Calculated shear modulus and elastic constant C12 (method MACE-MPA-0, code MACE) are tabulated for 8 crystals of space group R3m that contain arsenic.

```
crystal     shear modulus (GPa)  C12 (GPa)
Cu4SnAs10                  16.0      32.23
AlGaIn3As5                 23.0      39.30
Al5Sb2As3                  28.5      42.91
InBAsN                     24.0      44.04
In7As2P5                   25.9      46.80
BeGeAsP                    39.7      55.69
Al4GaAs4P                  36.4      60.19
V2MnCoAs2                  50.1     150.23
```

Across the table, elastic constant C12 and shear modulus largely rise together. Compare InBAsN and Al5Sb2As3: elastic constant C12 44.04 GPa and 42.91 GPa, shear modulus 24.0 GPa and 28.5 GPa. Despite the higher elastic constant C12, InBAsN has the lower shear modulus. Of all entries, the elastic constant C12 is highest for V2MnCoAs2, at 150.23 GPa, and lowest for Cu4SnAs10, at 32.23 GPa.